The 9 crystals of space group R-3m in the table below were treated with r2SCAN in VASP 6.6.1, and their calculated basal-plane phonon-limited electron mobility at 300 K and formation energy are listed. The mobility also draws on other calculations: HSE06 bands from VASP, and GGA electron–phonon couplings from Quantum ESPRESSO.

| crystal | basal-plane phonon-limited electron mobility at 300 K (cm²/(V s)) | formation energy (eV/atom) |
|---|---|---|
| Mg2TeSe | 178.11 | -1.1868 |
| SrPbTe2 | 198.48 | -1.2532 |
| CaHfN2 | 332.57 | -1.8881 |
| Al4C3 | 337.28 | -0.2860 |
| MgZn3O4 | 286.99 | -1.9284 |
| AlAuS2 | 512.57 | -0.8709 |
| SrCaTe2 | 72.19 | -1.9758 |
| BP | 432.71 | -0.3865 |
| AlAgO2 | 60.97 | -2.2327 |

At 512.57 cm²/(V s), the basal-plane phonon-limited electron mobility at 300 K of AlAuS2 is the highest in the set. The lowest value, 60.97 cm²/(V s), belongs to AlAgO2. The basal-plane phonon-limited electron mobility at 300 K and the formation energy broadly increase together across the table.

The comparison of CaHfN2 with Mg2TeSe runs counter to this trend. Although CaHfN2 has the higher basal-plane phonon-limited electron mobility at 300 K of the two (332.57 cm²/(V s) against 178.11 cm²/(V s)), its formation energy is lower (-1.8881 eV/atom against -1.1868 eV/atom). AlAuS2 and Al4C3 likewise run against the trend, since AlAuS2 has the higher basal-plane phonon-limited electron mobility at 300 K (512.57 cm²/(V s) against 337.28 cm²/(V s)) but a lower formation energy (-0.8709 eV/atom against -0.2860 eV/atom).